Calculated shear modulus, elastic constant C11 and band gap of crystals that contain sulfur

The table below lists the shear modulus, elastic constant C11 and band gap of 17 crystals that contain sulfur, calculated with PBEsol in SIESTA.

```
crystal             shear modulus (GPa)  C11 (GPa)  band gap (eV)
Cs4SnS4 (P-43m)                    7.11         28           2.18
HgS (zinc blende)                 12.37         73           0.00
MgS (wurtzite)                    16.85         81           3.25
NaLi4Ag3S4 (P-43m)                19.43         82           1.10
MgCdS2 (P3m1)                     16.37         84           2.01
ScCdPS (R3m)                      11.61         85           1.90
Zn2Cd3TeS4 (I-4m2)                18.12         97           0.47
CuS (zinc blende)                 11.87        102           0.00
BaS (rock salt)                   26.95        107           2.18
Sr4SeS3 (Pm-3m)                   33.30        121           2.36
Cd2SeS (P4/mmm)                   36.07        124           0.00
Ge2SeS (R-3m)                     49.60        130           0.00
Mg3ZnS4 (Pm-3m)                   56.36        167           0.22
ScS (NiAs type)                   67.87        174           0.00
ZnS (rock salt)                   57.00        183           0.00
YS (rock salt)                    50.31        264           0.00
TaS (I4_1md)                     103.23        356           0.00
```

The highest elastic constant C11 in the table belongs to TaS, at 356 GPa, while the lowest is that of Cs4SnS4, at 28 GPa. The elastic constant C11 and the shear modulus tend to increase together: crystals with a higher elastic constant C11 mostly show a higher shear modulus.

Compared with NaLi4Ag3S4, CuS has the higher elastic constant C11 (102 GPa against 82 GPa) and nevertheless the lower shear modulus (11.87 GPa against 19.43 GPa), contrary to the tendency. Another case of this kind concerns ScCdPS and MgS. Of the two, ScCdPS has the higher elastic constant C11, 85 GPa as opposed to 81 GPa, whereas its shear modulus is lower: 11.61 GPa against 16.85 GPa for MgS.